The net spin moments per atom of 15 crystals of space group Fm-3m are listed below. They were computed with Quantum ESPRESSO, using LDA. The column with the mean atomic mass is not a computed result. It is derived from the formula.

| crystal | net moment per atom (μB) | mean atomic mass (u) |
|---|---|---|
| CoNi7 | 0.73 | 58.7 |
| Ba2FeCoO6 | 0.60 | 48.5 |
| Sr2FeCoO6 | 0.54 | 38.6 |
| Ca2FeCoO6 | 0.52 | 29.1 |
| FeCoPb2O6 | 0.50 | 62.5 |
| La2MnCoO6 | 0.40 | 48.8 |
| La2MnRuO6 | 0.39 | 53.0 |
| Sr2TiMnO6 | 0.30 | 37.4 |
| Ba2AlRuO6 | 0.22 | 49.9 |
| Sr2HfFeO6 | 0.20 | 50.6 |
| Cr3Te | 0.18 | 70.9 |
| Mn6GaPdN2 | 0.18 | 53.4 |
| La2TiMnO6 | 0.10 | 47.7 |
| La2AlFeO6 | 0.10 | 45.7 |
| Ca2AlRuO6 | 0.05 | 30.4 |

The net spin moment per atom is largest for CoNi7, with 0.73 μB. It is smallest for Ca2AlRuO6, with 0.05 μB. In this table, the net spin moment per atom and the mean atomic mass show no clear relation.

The 6 crystals that contain cobalt have a mean net spin moment per atom of 0.55 μB. For the others, the mean is 0.19 μB. Consider Ca2FeCoO6 0.52 μB, Sr2FeCoO6 0.54 μB, Ba2FeCoO6 0.60 μB. Only one element changes, going down its group. The net spin moment per atom grows each time.